**Overview of elastic constant C44, Debye temperature and maximum zone-centre phonon frequency without LO shift for crystals that contain sulfur**

The table below gives the elastic constant C44, Debye temperature and maximum zone-centre phonon frequency without LO shift of 10 crystals that contain sulfur, all calculated with PET-OMat-S in UPET 0.3.1.

```
crystal       structure  C44 (GPa)  elastic Debye temperature (K)  max. phonon at Γ, no LO shift (cm⁻¹)
LiAlS2             P3m1         15                          392.4                                 554.1
Zn5CdSe2S4         P3m1         24                          292.2                                 322.6
LiCu4S4           P-3m1          7                          251.3                                 432.6
BaS           rock salt         18                          246.3                                 135.9
GaCuHg2S4           I-4         34                          235.0                                 316.1
Mg2HgSe2S         I-4m2         24                          214.2                                 302.3
GaTlSeS          P4/mmm         17                          162.8                                 179.6
Zn2Hg6Te6SeS        R3m         11                          147.9                                 243.2
Hg5Te4S          I4/mmm         12                          142.4                                 153.3
CdPb4Te4S           R3m         10                           89.5                                 180.6
```

There is a general tendency for the maximum zone-centre phonon frequency without LO shift to be higher where the Debye temperature is higher. Take BaS and Zn2Hg6Te6SeS, which do not fit: the Debye temperature of BaS is higher (246.3 K, against 147.9 K for Zn2Hg6Te6SeS), whilst its maximum zone-centre phonon frequency without LO shift is lower (135.9 cm⁻¹, against 243.2 cm⁻¹). Averaged over the 3 crystals that contain tellurium, the Debye temperature is 126.6 K. For the others it is 256.3 K.